The ionisation energy, electron affinity and minimum direct gap below were calculated for 17 films with (110) faces with r2SCAN, using VASP. The structures used here were relaxed with PBEsol in advance.

| crystal | crystal structure | film | ionisation energy (eV) | electron affinity (eV) | minimum direct gap (eV) |
|---|---|---|---|---|---|
| C(110) | diamond | 20.1 Å, H-capped | 3.0 | 0.599 | 2.38 |
| LiMgSb(110) | half-Heusler | 6.7 Å | 3.1 | 2.610 | 0.55 |
| LuNiSb(110) | half-Heusler | 4.4 Å | 3.5 | 3.276 | 0.25 |
| Mg2Sn(110) | antifluorite | 11.9 Å | 3.9 | 3.737 | 0.41 |
| PbS(110) | rock salt | 12.5 Å | 4.6 | 3.315 | 1.32 |
| AlN(110) | – | 9 Å, Al at the surface | 4.7 | 3.287 | 1.42 |
| Pb5TeSe4(110) | C2/m | 8.2 Å | 4.8 | 3.576 | 1.23 |
| ZnSnSbAs(110) | – | 9 Å, As at the surface | 4.9 | 4.483 | 0.86 |
| CsTlICl(110) | P4mm | 6.8 Å | 5.1 | 1.284 | 3.79 |
| NaC(110) | I4_1/acd | 11.8 Å | 5.2 | 1.654 | 3.50 |
| AlP(110) | zinc blende | 5.8 Å | 5.8 | 5.163 | 0.80 |
| CdS(110) | zinc blende | 12.4 Å | 6.2 | 4.265 | 1.97 |
| KNaCl2(110) | – | 9 Å, Na at the surface | 6.6 | 1.704 | 4.92 |
| Si2N2O(110) | Cmc2_1 | 9.4 Å | 7.0 | 2.743 | 4.42 |
| NaLiCl2(110) | P4/mmm | 13.4 Å | 7.0 | 0.811 | 6.22 |
| CaSO4(110) | F-43m | 6.0 Å | 7.8 | 1.861 | 5.94 |
| Li3Al3Cl2F10(110) | – | 9 Å, Cl at the surface | 8.5 | 2.485 | 6.07 |

The largest electron affinity belongs to AlP(110) (5.163 eV), the smallest to C(110) (0.599 eV). A larger electron affinity tends to go with a smaller minimum direct gap. Against this tendency, the electron affinity of CdS(110) exceeds that of LiMgSb(110) (4.265 eV against 2.610 eV), while its minimum direct gap is larger: 1.97 eV against 0.55 eV. The tendency also fails for Li3Al3Cl2F10(110) and C(110). Although the electron affinity of Li3Al3Cl2F10(110) is larger (2.485 eV against 0.599 eV), its minimum direct gap is larger (6.07 eV against 2.38 eV). Averaged over the 3 crystals that contain sodium, the electron affinity is 1.390 eV. Over the remaining crystals it is 3.049 eV.